**Crystals of four elements compared by volume per atom and formation energy**

The table below lists the volume per atom and formation energy of 9 crystals of four elements, calculated with LDA in CP2K. The mean atomic mass needs no calculation, since the formula alone fixes it.

```
crystal	structure	volume per atom (Å³)	mean atomic mass (u)	formation energy (eV/atom)
CdGeH2O4	Pm	8.6	31.4	-1.5562
ZnIn2GeO6	P-6m2	11.7	46.4	-1.6782
NaLaNi4Si2	P-6m2	16.4	56.6	-0.3955
Ge2Sn2Pb3C3	R3m	20.6	104.0	0.9530
CdSnSeS	R3m	22.6	85.5	-0.4624
CsRbLa2Si8	C2	23.1	60.1	-0.1653
Si3Ge5SnPb	Cm	23.3	77.3	0.0957
Bi2Sb2Te3S3	Cm	27.9	114.0	-0.1943
ScBi2SbTe6	R3m	31.5	135.0	-0.4378
```

The volume per atom mostly rises along with the mean atomic mass. It does not hold for Ge2Sn2Pb3C3 and CsRbLa2Si8. Here the crystal with the higher mean atomic mass, Ge2Sn2Pb3C3 (104.0 u against 60.1 u), is also the one whose volume per atom is smaller (20.6 Å³ against 23.1 Å³).